# Point defects in crystals that contain boron: gap between filled and empty levels and maximum atomic spin moment

The gap between filled and empty levels and maximum atomic spin moment shown here were calculated for 6 point defects in crystals that contain boron with SIESTA at the PBEsol level. Before these calculations, the structures were relaxed with r2SCAN.

```
crystal  crystal structure                                      defect  gap between filled and empty levels (eV)  max. spin moment of an atom (μB)
B3BiO6                  C2   B vacancy (4-fold site), cell of 29 atoms                                       0.4                             0.723
BSbO4             I4_1/amd                                      25% Mo                                       0.0                             0.695
Mg3BN3              P4/mmm  Mg vacancy (5-fold site), cell of 55 atoms                                       0.0                             0.401
CrBO3                 R-3c                   P-doped, cell of 40 atoms                                       0.9                             2.803
B2O3                P3_121            F interstitial, cell of 46 atoms                                       0.8                             0.466
Ga2B3N5                 Cm   N vacancy (site 2 of 5), cell of 29 atoms                                       0.0                             0.214
```

Crystals with larger gaps between filled and empty levels mostly have larger maximum atomic spin moments as well. Compare the F interstitial in B2O3 and the B vacancy in B3BiO6. With 0.8 eV, the gap between filled and empty levels of the F interstitial in B2O3 is larger than the 0.4 eV of the B vacancy in B3BiO6, yet its maximum atomic spin moment, 0.466 μB, is smaller than 0.723 μB.